For 18 crystals of three elements, the maximum zone-centre phonon frequency without LO shift, mean nearest-neighbour distance and minimum optical phonon frequency were calculated with PBEsol+D3(BJ). The program used was GPAW. The table below shows the results.

```
crystal          structure  max. phonon at Γ, no LO shift (cm⁻¹)  mean nearest-neighbour distance (Å)  min. optical phonon at Γ (cm⁻¹)
NaCdF3    cubic perovskite                                476.01                                2.342                           −127.2
MgZnSe2              P-6m2                                334.54                                2.490                            −89.0
NaICl2                R-3m                                265.11                                2.692                             27.9
CdSnTe2             P4/mmm                                122.79                                3.016                             30.6
ZnCdSe2               P3m1                                222.27                                2.465                             36.7
InAlSb2              P-4m2                                318.47                                2.680                             42.6
CdSnSe2             P4/mmm                                145.33                                2.851                             42.6
GaCuO2            P6_3/mmc                                778.45                                1.883                             46.4
MgHgS2               P-4m2                                367.50                                2.449                             48.9
GaInP2                P3m1                                371.13                                2.399                             56.1
Zn4TeSe3             P-43m                                220.86                                2.445                             59.0
Al2GaP3               P3m1                                454.66                                2.351                             76.8
GaBP2                 P3m1                                720.36                                2.067                            103.1
AgHF2                 R-3m                               1601.43                                1.464                            112.8
GaBP2                  R3m                                734.94                                2.062                            114.5
GaIn3N4              P-43m                                633.02                                2.044                            115.1
GaAl3N4              P-43m                                716.14                                1.900                            241.9
LiAlO2                R-3m                                730.26                                1.957                            295.1
```

Among these crystals, the minimum optical phonon frequency ranges from −127.2 cm⁻¹ for NaCdF3 to 295.1 cm⁻¹ for LiAlO2. In general, the minimum optical phonon frequency is lower where the mean nearest-neighbour distance is larger, although there are exceptions. The tendency does not hold for InAlSb2 and NaCdF3. For InAlSb2, the mean nearest-neighbour distance is 2.680 Å and the minimum optical phonon frequency is 42.6 cm⁻¹. For NaCdF3, they are 2.342 Å and −127.2 cm⁻¹. So InAlSb2 has the larger mean nearest-neighbour distance but the higher minimum optical phonon frequency. The 4 crystals that contain aluminium have a mean minimum optical phonon frequency of 164.1 cm⁻¹. The mean for the other crystals is 41.2 cm⁻¹. Negative values in the phonon table are the usual way of writing imaginary frequencies. Their presence means the structure, as given, is not a stable one.